Calculations with PBE0, run in the unnamed plane-wave code, gave the gap between filled and empty levels and maximum atomic spin moment of 10 point defects in crystals that contain oxygen, which are listed in the table. The calculations started from crystal structures that had been relaxed with PBEsol.

```
crystal	crystal structure	defect	gap between filled and empty levels (eV)	max. spin moment of an atom (μB)
Sc3Zn2InO8	Cm	Zn vacancy (site 1 of 2), cell of 27 atoms	2.1	0.6
ScNbGe2O8	I-4	Ge vacancy (site 1 of 2), cell of 23 atoms	2.8	0.7
SbO2	C2/c	Ge-doped, cell of 36 atoms	2.7	0.1
ScZnAlO4	R3m	Zn vacancy, cell of 27 atoms	1.7	0.5
Ba2TiSnO6	Amm2	As-doped, cell of 30 atoms	0.7	0.4
Y2TaNbO8	C2	far pair of N dopants, cell of 24 atoms	2.6	0.6
ScAl2InO6	R3	Zn-doped, cell of 40 atoms	0.0	0.1
Y2SiGeO7	Cm	Si vacancy, cell of 54 atoms	3.8	1.1
Y2Sc4O9	R3	5.56% N	3.5	0.7
MgZn2O3	Cm	Cu-doped, cell of 36 atoms	3.7	0.8
```

Averaged over the 3 crystals that contain yttrium, the maximum atomic spin moment was 0.8 μB. For the other crystals, the mean was 0.5 μB. Across the table, the gap between filled and empty levels was generally larger for crystals whose maximum atomic spin moment was larger. The tendency did not hold for the Zn vacancy in ScZnAlO4 and Ge-doped SbO2. Although the maximum atomic spin moment of the Zn vacancy in ScZnAlO4 was larger (0.5 μB, compared with 0.1 μB), its gap between filled and empty levels came out smaller (1.7 eV, compared with 2.7 eV).